Results for crystals that contain hafnium, elastic constant C12 and transverse speed of sound

Here are calculated values for 16 crystals that contain hafnium, covering elastic constant C12 and transverse speed of sound, obtained with PET-OMat-S using UPET.

```
crystal,C12 (GPa),transverse speed of sound (km/s)
Hf2Ti2NbN5 (I4mm),210.35,3.7
HfTa2C3 (I4/mmm),206.50,3.7
Hf2Ti2VN5 (I4mm),198.55,3.9
HfNbRuN3 (P3m1),195.81,3.2
HfTiCrN3 (I4mm),163.23,3.9
HfNbW2C3 (R3m),161.92,2.7
ZrHf3Nb2N6 (P3m1),159.25,3.4
HfCo3C (Pm-3m),156.78,2.4
HfCrN2 (P4/mmm),149.65,3.6
HfVN2 (R3m),130.89,3.0
HfFe2PbO6 (R3),120.82,2.6
Hf2TaSi2 (P4/mbm),100.14,3.0
HfWSi (P3m1),98.76,2.0
HfCo6SiGe5 (P6mm),98.21,3.3
Hf2NCl (P-6m2),89.15,2.6
Hf3NbFe8 (P3m1),56.86,2.4
```

There is a general tendency for the transverse speed of sound to be higher where the elastic constant C12 is higher, with some exceptions. This does not hold for HfCo3C and HfCo6SiGe5: the elastic constant C12 of HfCo3C is higher (156.78 GPa compared with 98.21 GPa), but its transverse speed of sound is lower, 2.4 km/s against 3.3 km/s. Despite a very similar elastic constant C12, 159.25 GPa and 156.78 GPa, the transverse speed of sound of ZrHf3Nb2N6 (3.4 km/s) is clearly different from that of HfCo3C (2.4 km/s).